**Computed maximum atomic spin moment and gap between filled and empty levels for a set of point defects in crystals that contain strontium**

The following table reports calculated maximum atomic spin moment and gap between filled and empty levels for 8 point defects in crystals that contain strontium, obtained with PBEsol in CP2K 2026.2. Structural relaxation had been carried out separately with HSE06 before the properties were computed.

| crystal | crystal structure | defect | max. spin moment of an atom (μB) | gap between filled and empty levels (eV) |
|---|---|---|---|---|
| SrCa4O5 | C2/m | P-doped, cell of 30 atoms | 0.739 | 0.000 |
| Sr5TeSe4 | I4/m | Sb-doped, cell of 40 atoms | 0.693 | 0.000 |
| Sr2SnO4 | Cmce | P-doped, cell of 28 atoms | 0.579 | 0.255 |
| Sr2Hf3O8 | C2/m | P-doped, cell of 26 atoms | 0.829 | 0.483 |
| SrTiO3 | I4/mcm | Ir-doped, cell of 40 atoms | 2.433 | 0.499 |
| Sr3V2O8 | R-3m | P-doped, cell of 52 atoms | 0.831 | 0.561 |
| Sr2TiO4 | I4/mmm | P-doped, cell of 35 atoms | 0.484 | 0.576 |
| SrAl4O7 | C2/c | P-doped, cell of 24 atoms | 0.747 | 0.463 |

A comparison of P-doped SrCa4O5 and P-doped SrAl4O7 reveals a clear difference in gap between filled and empty levels (0.000 eV and 0.463 eV) despite nearly equal values of the maximum atomic spin moment (0.739 μB and 0.747 μB). The maximum atomic spin moment and the gap between filled and empty levels vary largely independently of one another in the present data.